# Crystals of the NiAs type and their calculated maximum zone-centre phonon frequency without LO shift, volume per atom and lattice parameter c

We calculated the maximum zone-centre phonon frequency without LO shift, volume per atom and lattice parameter c of 12 crystals of the NiAs type using PET-MAD-S 1.6 as implemented in UPET 0.3.1, and the results are collected in the following table.

| crystal | max. phonon at Γ, no LO shift (cm⁻¹) | volume per atom (Å³) | c (Å) |
|---|---|---|---|
| CuBi | 179.73 | 21.211 | 5.181 |
| PtSn | 184.57 | 20.262 | 5.479 |
| PtSb | 168.75 | 20.913 | 5.541 |
| PdSn | 209.01 | 20.215 | 5.599 |
| AuSn | 160.17 | 22.957 | 5.602 |
| AlSn | 325.24 | 23.379 | 5.606 |
| RhSn | 203.85 | 19.007 | 5.721 |
| GaSn | 158.52 | 24.095 | 5.835 |
| TiAs | 266.89 | 17.695 | 5.968 |
| TiS | 330.76 | 14.912 | 6.402 |
| NbSe | 240.57 | 17.608 | 7.211 |
| SnPb | 89.60 | 32.503 | 7.493 |

The volume per atom tends to decrease as the maximum zone-centre phonon frequency without LO shift increases, so that crystals whose maximum zone-centre phonon frequency without LO shift is higher mostly show a smaller volume per atom. For AlSn and PtSn the tendency does not hold. With 325.24 cm⁻¹, the maximum zone-centre phonon frequency without LO shift of AlSn is higher than the 184.57 cm⁻¹ of PtSn, yet its volume per atom, 23.379 Å³, is larger than 20.262 Å³. AlSn and TiS are almost equal in maximum zone-centre phonon frequency without LO shift, at 325.24 cm⁻¹ and 330.76 cm⁻¹, but their volumes per atom of 23.379 Å³ and 14.912 Å³ are clearly distinct. Among the crystals in the table, TiS has the highest maximum zone-centre phonon frequency without LO shift (330.76 cm⁻¹), whereas SnPb has the lowest (89.60 cm⁻¹).